**A table of work function, mean nearest-neighbour distance, density of states near the Fermi level and surface energy for films that contain molybdenum**

Each row of the table is one of 12 films that contain molybdenum. The work function, mean nearest-neighbour distance, density of states near the Fermi level and surface energy are given for each. The calculations used LDA and were run in Quantum ESPRESSO 7.5.

```
crystal        crystal structure    film  work function (eV)  mean nearest-neighbour distance (Å)  DOS within 0.2 eV of the Fermi level (states/eV per atom)  surface energy (J/m²)
WMo(100)                    Cmmm   6.3 Å                4.33                                2.577                                                        1.3                   4.11
WMoSi4(100)                 C2/m   3.9 Å                4.59                                2.475                                                        1.2                   2.71
TiMo(010)                   Cmmm  13.8 Å                4.92                                2.613                                                        1.1                   2.53
TiTaWMo(010)                Cmm2   9.1 Å                4.94                                2.665                                                        1.1                   2.79
Ni3Mo(100)                  Pmmn   4.1 Å                5.34                                2.381                                                        0.8                   2.69
Nb2W3Mo2(100)               C2/m   9.9 Å                4.14                                2.659                                                        0.8                   3.54
Mo2P2O(0001)                R-3m  18.6 Å                5.02                                2.048                                                        0.8                   1.08
WMo4(110)                   I4/m  14.8 Å                4.16                                2.635                                                        0.8                   3.63
Mo2N(10-11)                 R-3m   7.3 Å                4.27                                2.062                                                        0.6                   2.76
HfMoCN(11-20)               P3m1   7.4 Å                4.28                                2.082                                                        0.5                   3.11
WMoN2(100)                  Pnnm   9.8 Å                4.81                                2.098                                                        0.5                   2.51
TaMoN2(10-10)              P-3m1   9.9 Å                4.56                                2.117                                                        0.4                   2.50
```

The work function and the surface energy tend to move in opposite directions in this table. A crystal with a larger work function will most often have a lower surface energy. A few may break the pattern. Here is a case that breaks the rule. TiTaWMo(010) has a work function of 4.94 eV, TaMoN2(10-10) one of 4.56 eV. So the work function is larger for TiTaWMo(010). Its surface energy is 2.79 J/m², though, and that is higher than 2.50 J/m² for TaMoN2(10-10).